## Results for films that contain indium: mean nearest-neighbour distance and surface energy

Below are the mean nearest-neighbour distance and surface energy of 13 films that contain indium. All values come from MACE-MPA-0 calculations run in MACE.

<table>
<tr><th>crystal</th><th>crystal structure</th><th>film</th><th>mean nearest-neighbour distance (Å)</th><th>surface energy (J/m²)</th></tr>
<tr><td>ScZnInO4(11-20)</td><td>R3m</td><td>5.1 Å</td><td>1.9955</td><td>1.05</td></tr>
<tr><td>GaIn3N4(010)</td><td>Cm</td><td>5.2 Å</td><td>2.0263</td><td>1.34</td></tr>
<tr><td>In2O3(010)</td><td>Pbcn</td><td>8.3 Å</td><td>2.1307</td><td>1.28</td></tr>
<tr><td>LiInO2(001)</td><td>I4_1/amd</td><td>4.8 Å</td><td>2.1781</td><td>0.76</td></tr>
<tr><td>InBSb2(11-20)</td><td>P3m1</td><td>4.0 Å</td><td>2.3809</td><td>0.24</td></tr>
<tr><td>Al3In2P5(11-20)</td><td>R3m</td><td>8.0 Å</td><td>2.3960</td><td>0.63</td></tr>
<tr><td>Hf2InC(10-10)</td><td>P6_3/mmc</td><td>8.6 Å</td><td>2.4341</td><td>2.09</td></tr>
<tr><td>Al2InSb2As(100)</td><td>I-4m2</td><td>8.6 Å</td><td>2.6057</td><td>0.45</td></tr>
<tr><td>InAs(110)</td><td>zinc blende</td><td>6.4 Å</td><td>2.6453</td><td>0.49</td></tr>
<tr><td>GaInBi2(11-20)</td><td>P3m1</td><td>6.9 Å</td><td>2.8041</td><td>0.21</td></tr>
<tr><td>InSb(110)</td><td>zinc blende</td><td>18.8 Å</td><td>2.8481</td><td>0.41</td></tr>
<tr><td>In3Ag2(0001)</td><td>P-3m1</td><td>17.5 Å</td><td>2.9149</td><td>0.45</td></tr>
<tr><td>KIn4(100)</td><td>I4/mmm</td><td>4.9 Å</td><td>3.1641</td><td>0.37</td></tr>
</table>

The surface energy ranges from 0.21 J/m² for GaInBi2(11-20) to 2.09 J/m² for Hf2InC(10-10). Crystals with a larger mean nearest-neighbour distance tend to have a lower surface energy, though not without exception. The tendency does not hold for InAs(110) and InBSb2(11-20). Although InAs(110) has a larger mean nearest-neighbour distance (2.6453 Å against 2.3809 Å), its surface energy is higher (0.49 J/m² against 0.24 J/m²). The comparison of Hf2InC(10-10) with ScZnInO4(11-20) gives another exception. Although Hf2InC(10-10) has a larger mean nearest-neighbour distance (2.4341 Å versus 1.9955 Å), its surface energy is higher: 2.09 J/m² against 1.05 J/m² for ScZnInO4(11-20). A mean surface energy of 0.37 J/m² is found for the 3 crystals that contain antimony. The other crystals average 0.87 J/m².